Transverse speed of sound and density of crystals that contain sodium

For 10 crystals that contain sodium we compute the transverse speed of sound and density with AM05, using SIESTA, and collect the results in the table below.

```
crystal      structure  transverse speed of sound (km/s)  density (g/cm³)
NaGa2AgTe4         I-4                             1.426              5.0
Na2NiO2         I4/mmm                             1.842              2.4
NaLiHgTe2        P-4m2                             1.412              5.4
Na3Li2Cl5         C2/m                             2.762              2.1
NaMgBi          P4/nmm                             1.635              4.9
NaCd3       Cu3Au type                             1.476              6.8
NaMgSb          P4/nmm                             2.169              3.4
RbNa3F4          Pm-3m                             2.797              2.9
Rb3NaF4          Pm-3m                             2.036              3.6
NaIn3       Cu3Au type                             1.451              6.1
```

RbNa3F4 shows the highest transverse speed of sound in the table (2.797 km/s), while NaLiHgTe2 shows the lowest (1.412 km/s). A higher density tends to go with a lower transverse speed of sound in this table. Compare NaCd3 with NaGa2AgTe4. The density of NaCd3 is higher (6.8 g/cm³ against 5.0 g/cm³), while its transverse speed of sound is higher (1.476 km/s against 1.426 km/s).